This table records the calculated maximum shift of a host atom, density of states near the Fermi level and defect formation energy for 16 point defects in crystals that contain molybdenum. All calculations were done with PBE in VASP.

```
crystal     crystal structure                                                                      defect  max. shift of a host atom (Å)  DOS within 0.4 eV of the Fermi level (states/eV per atom)  defect formation energy (eV)
TiMo3N4                 P-6m2      Ti vacancy, +1.5% biaxial strain in the (0001) plane, cell of 31 atoms                           0.19                                                       0.43                           3.0
WMo3N4                  P-3m1                                            N interstitial, cell of 33 atoms                           0.53                                                       0.39                           3.0
WMoN2                   P-6m2  Mo-on-W antisite, +1% biaxial strain in the (0001) plane, cell of 36 atoms                           0.04                                                       0.58                          -0.5
ZrMoN2                    P-6                                  Mo vacancy (site 2 of 3), cell of 35 atoms                           0.14                                                       0.34                           4.0
TiMoSi2                Pmn2_1                                         Si-on-Ti antisite, cell of 32 atoms                           0.14                                                       0.58                           3.6
TiMoN2                   P3m1                                  Mo vacancy (site 1 of 2), cell of 31 atoms                           0.27                                                       0.48                           1.9
MoB2                     R-3m                                            H interstitial, cell of 25 atoms                           0.07                                                       0.28                           1.0
Al10WMo                  P312                            W-on-Al antisite (site 3 of 5), cell of 36 atoms                           0.06                                                       0.26                           1.1
TaMoN2               P6_3/mmc                                                 N vacancy, cell of 31 atoms                           0.06                                                       0.32                           2.9
Ti4AlMo2Sn               R-3m                                         Ti-on-Sn antisite, cell of 32 atoms                           0.08                                                       0.85                           1.2
MoN                  P6_3/mmc                                            H interstitial, cell of 33 atoms                           0.09                                                       0.42                           1.8
TaMoN                  P4/nmm                                            B interstitial, cell of 25 atoms                           0.34                                                       0.32                           2.0
Ti2NbMoN4                P3m1                                         Ti-on-Mo antisite, cell of 32 atoms                           0.03                                                       0.52                          -2.6
Re3MoTe4S4                R3m                          Mo-on-Te antisite (next to 3 Re), cell of 24 atoms                           0.07                                                       0.30                           3.0
AlMo3                   Pm-3n                                         Al-on-Mo antisite, cell of 32 atoms                           0.04                                                       0.52                           0.5
MoC                   WC type                                                Mo vacancy, cell of 35 atoms                           0.13                                                       0.32                           5.4
```

The N interstitial in WMo3N4 gave the largest maximum shift of a host atom of all the crystals listed (0.53 Å), and the Ti-on-Mo antisite in Ti2NbMoN4 gave the smallest maximum shift of a host atom (0.03 Å). A larger maximum shift of a host atom tended to go with a higher defect formation energy in this set. The tendency did not hold for the B interstitial in TaMoN and the Mo vacancy in MoC. Although the maximum shift of a host atom of the B interstitial in TaMoN was larger (0.34 Å, compared with 0.13 Å), its defect formation energy came out lower (2.0 eV, compared with 5.4 eV). We considered neutral defects only, and their energies assumed that atoms were exchanged with the pure elements.